Crystals of space group C2/m: band gaps

The table lists the band gaps of 10 crystals of space group C2/m, calculated with RPBE in VASP 6.6.1. A relaxation with PBEsol precedes these calculations and supplies the structures. The formula alone fixes the mean atomic mass, so this column does not depend on the calculations.

| crystal | mean atomic mass (u) | band gap (eV) |
|---|---|---|
| NbSb2 | 112 | 0.000 |
| Lu3InN4 | 87 | 1.276 |
| Ge | 73 | 0.000 |
| KBaFe4As4 | 70 | 0.000 |
| Y6ScInN8 | 50 | 0.556 |
| Y6ScGaN8 | 48 | 0.379 |
| Si3Ge2 | 46 | 0.464 |
| Y6ScAlN8 | 45 | 0.248 |
| Co3NiSi8 | 38 | 0.000 |
| TiV3O8 | 27 | 0.000 |

We find no clear pattern between the band gap and the mean atomic mass in these crystals. On average, the band gap is 0.615 eV for the 4 crystals that contain nitrogen and 0.077 eV for the rest. Each step down the group raises the band gap, as the series Y6ScAlN8 0.248 eV, Y6ScGaN8 0.379 eV, Y6ScInN8 0.556 eV shows.